# On the formation energy and band gap of crystals of space group C222 that contain germanium

What follows is a table of 12 crystals of space group C222 that contain germanium together with their formation energy and band gap. The values are not measured but calculated, using r2SCAN as implemented in VASP 6.6.1.

| crystal | formation energy (eV/atom) | band gap (eV) |
|---|---|---|
| Si11Ge | 0.435 | 0.00 |
| Ti2TaVSi4Ge4 | −0.349 | 0.00 |
| HfTi2VSi4Ge4 | −0.368 | 0.00 |
| Ta2NbGe6 | −0.242 | 0.00 |
| Ti2SiGe3 | −0.415 | 0.00 |
| Ge3Sn9O16 | −1.576 | 1.78 |
| Ge2SnO6 | −1.606 | 3.23 |
| Ti2GeO6 | −2.698 | 4.16 |
| HfSi2GeO8 | −2.705 | 4.29 |
| Hf2GeO6 | −2.945 | 4.95 |
| Zr2GeO6 | −2.855 | 5.05 |
| Si2GeO6 | −2.599 | 5.36 |

Where a single element is replaced by the next one down its group, the band gap goes up at some steps and down at others, as the series Ti2GeO6 4.16 eV, Zr2GeO6 5.05 eV, Hf2GeO6 4.95 eV shows. Comparing the band gap with the formation energy, one finds that a larger band gap goes with a lower formation energy in most of the table. Compare Si2GeO6 and HfSi2GeO8. Although the band gap of Si2GeO6 is larger (5.36 eV against 4.29 eV), its formation energy (−2.599 eV/atom) is higher than the −2.705 eV/atom of HfSi2GeO8.